**Computed density and volume per atom across crystals of space group R-3m**

Table of density and volume per atom, calculated with PBE+D3(BJ) in VASP, covering 11 crystals of space group R-3m. Unlike the other columns, the mean atomic mass follows from the formula alone.

| crystal | density (g/cm³) | mean atomic mass (u) | volume per atom (Å³) |
|---|---|---|---|
| NiCl2 | 3.7 | 43.20 | 19.544 |
| LiZr4N4Cl4 | 4.4 | 43.82 | 16.492 |
| GaCl | 3.5 | 52.59 | 24.912 |
| MoS2 | 5.3 | 53.36 | 16.852 |
| CdPtCl6 | 3.7 | 65.02 | 29.169 |
| Rb2SeBr3Cl3 | 3.6 | 66.22 | 30.483 |
| SrGaCu2 | 5.8 | 71.11 | 20.340 |
| InAuCl4 | 5.0 | 75.60 | 24.890 |
| NiI2 | 6.1 | 104.16 | 28.367 |
| Sb2Te2Se | 6.5 | 115.54 | 29.681 |
| Bi4Se3 | 8.5 | 153.26 | 29.802 |

Range of volume per atom: from 16.492 Å³ for LiZr4N4Cl4 up to 30.483 Å³ for Rb2SeBr3Cl3. Where the volume per atom is larger, the mean atomic mass tends to be higher as well. Against the trend, CdPtCl6 has a mean atomic mass of 65.02 u, lower than the 75.60 u of InAuCl4, even though its volume per atom of 29.169 Å³ is larger than the 24.890 Å³ of InAuCl4. Although CdPtCl6 and Sb2Te2Se are close in volume per atom, at 29.169 Å³ and 29.681 Å³, their mean atomic masses of 65.02 u and 115.54 u are well apart. For the 3 entries that contain selenium, the mean volume per atom comes to 29.989 Å³, against 22.571 Å³ for the others.